Listed below are 7 films that contain oxygen together with their electron affinity, minimum direct gap and ionisation energy, as calculated with PBE+D3 in GPAW 26.7.0. The crystal structures had been relaxed beforehand with PBEsol.

```
crystal,crystal structure,film,electron affinity (eV),minimum direct gap (eV),ionisation energy (eV)
Sn3PbO8(100),Cmmm,10.2 Å,6.6,0.50,7.087
AgIO4(100),I-42m,10.4 Å,6.0,0.62,6.582
SiO2(0001),P3_221,9.1 Å,4.6,3.84,8.338
GaInO3(0001),R-3,14.1 Å,4.5,1.74,6.268
GeTe2O6(010),P2_1/c,10.3 Å,4.1,2.45,6.505
Lu2O3(0001),P-3m1,5.6 Å,2.9,3.69,6.303
BeO(001),P4_2/mnm,9.4 Å,1.5,5.43,6.939
```

Of the crystals in the table, BeO(001) has the largest minimum direct gap, at 5.43 eV, and Sn3PbO8(100) the smallest, at 0.50 eV. On the whole, the electron affinity is smaller in crystals whose minimum direct gap is larger, although not in every case. The tendency breaks down for SiO2(0001) and GeTe2O6(010): SiO2(0001) has the larger minimum direct gap of the two (3.84 eV against 2.45 eV), yet its electron affinity (4.6 eV) is larger than that of GeTe2O6(010) (4.1 eV).